### Point defects in crystals that contain selenium: gap between filled and empty levels and pair interaction energy

These are my r2SCAN results from the unnamed code for 7 point defects in crystals that contain selenium, listing the gap between filled and empty levels and pair interaction energy of each.

| crystal | crystal structure | defect | gap between filled and empty levels (eV) | pair interaction energy, negative for attraction (eV) |
|---|---|---|---|---|
| ZnSe | wurtzite | close pair of Ag dopants, cell of 36 atoms | 0.00 | -0.221 |
| InAg2BSe4 | I-4 | far pair of P dopants, cell of 32 atoms | 0.00 | -0.061 |
| Cu2ZnSnSe4 | I-42m | middle pair of C dopants, cell of 32 atoms | 0.00 | 0.129 |
| CdSe | wurtzite | close pair of Sn dopants, cell of 36 atoms | 0.30 | -1.626 |
| Zn2Cd2SeS3 | R3m | close pair of Mg dopants, cell of 48 atoms | 1.13 | 0.019 |
| In2SeS2 | I4_1md | middle pair of Po dopants, cell of 40 atoms | 1.75 | 0.014 |
| MgSe | zinc blende | far pair of Mn dopants, cell of 54 atoms | 2.78 | 0.000 |

As far as I can tell, the gap between filled and empty levels doesn't follow the pair interaction energy here, in either direction.